Band gaps across crystals of space group I4/mcm that contain oxygen

Below are band gaps of 9 crystals of space group I4/mcm that contain oxygen, calculated with r2SCAN using VASP. Only the mean atomic mass is not a calculated value. It follows from the formula.

| crystal | mean atomic mass (u) | band gap (eV) |
|---|---|---|
| SrHfO3 | 62.8 | 4.65 |
| SrZrO3 | 45.4 | 4.20 |
| Tl3SeO4F | 86.1 | 3.33 |
| ScAlO3 | 24.0 | 3.19 |
| SrTiO3 | 36.7 | 2.27 |
| KBa4Sb3O | 107.7 | 1.30 |
| ZnSnO3 | 46.4 | 1.12 |
| GaInO3 | 46.5 | 0.99 |
| RuPbO3 | 71.3 | 0.00 |

In this set, the mean atomic mass shows no clear trend with the band gap. Going down the group (SrTiO3 2.27 eV, SrZrO3 4.20 eV, SrHfO3 4.65 eV), the band gap rises at each step.